**Band gap and electron affinity of films that contain sulfur**

This entry records band gap and electron affinity for 14 films that contain sulfur. None of the values are measured: each comes from an r2SCAN calculation in VASP 6.6.1. The geometries used here come from an earlier relaxation with PBE.

| crystal | crystal structure | film | band gap (eV) | electron affinity (eV) |
|---|---|---|---|---|
| Cd3TeSeS(100) | Imm2 | 4.4 Å | 2.0 | 3.647 |
| KSbS2(001) | C2/c | 8.9 Å | 1.7 | 3.160 |
| Mg4ZnS5(100) | C2/m | 21.2 Å | 1.7 | 3.476 |
| Pb3TeSeS(11-20) | P3m1 | 8.9 Å | 1.5 | 3.487 |
| PtTeS(11-20) | P3m1 | 3.8 Å | 0.8 | 4.075 |
| BiSI(010) | Pnma | 6.2 Å | 1.8 | 3.984 |
| SnS(010) | Pnma | 4.0 Å | 1.4 | 3.800 |
| Li3PS4(100) | I-42m | 14.0 Å | 2.3 | 3.723 |
| BaS(110) | rock salt | 6.8 Å | 1.5 | 2.080 |
| PbS(10-10) | P6_3mc | 7.1 Å | 1.2 | 4.003 |
| Al2SeS(100) | Pmn2_1 | 11.2 Å | 1.5 | 4.006 |
| Pb2SeS(110) | P4/mmm | 12.2 Å | 1.5 | 3.196 |
| ZnCdSeS(11-20) | P3m1 | 6.1 Å | 2.4 | 3.759 |
| Si3SO5(100) | – | 13 Å, S at the surface | 1.0 | 3.582 |

Sorting by band gap does not bring the electron affinity into any recognisable order here. The electron affinity is largest for PtTeS(11-20) (4.075 eV) and smallest for BaS(110) (2.080 eV).